**Results for films that contain tellurium: electron affinity, ionisation energy and minimum direct gap**

The following table holds 8 films that contain tellurium together with their electron affinity, ionisation energy and minimum direct gap, all calculated by me with PBE+D3 in SIESTA.

```
crystal	crystal structure	film	electron affinity (eV)	ionisation energy (eV)	minimum direct gap (eV)
Mg2Zn3Te5(010)	R3m	4.4 Å	2.81	5.65	2.8
ZnTe(11-20)	wurtzite	8.7 Å	3.01	5.32	2.3
MgZnTe2(11-20)	P3m1	8.8 Å	3.12	5.58	2.5
Zn3Te2Se(10-10)	–	11 Å, Se at the surface	3.60	5.39	1.8
Zn3Te2S(10-10)	–	11 Å, S at the surface	3.72	5.34	1.6
ZnCdTeSe(11-20)	R3m	6.4 Å	3.78	5.42	1.6
ZnHg2Te3(010)	Imm2	13.8 Å	4.04	4.96	0.9
CdHgTeS(11-20)	R3m	6.6 Å	4.14	5.36	1.2
```

In this table CdHgTeS(11-20) has the largest electron affinity, 4.14 eV, and Mg2Zn3Te5(010) the smallest, 2.81 eV. Crystals with a larger minimum direct gap mostly have a smaller electron affinity. Not every pair follows this. For MgZnTe2(11-20) the minimum direct gap is 2.5 eV and for ZnTe(11-20) it is 2.3 eV, so MgZnTe2(11-20) has the larger minimum direct gap, yet the electron affinity of MgZnTe2(11-20), 3.12 eV, is larger than that of ZnTe(11-20), 3.01 eV.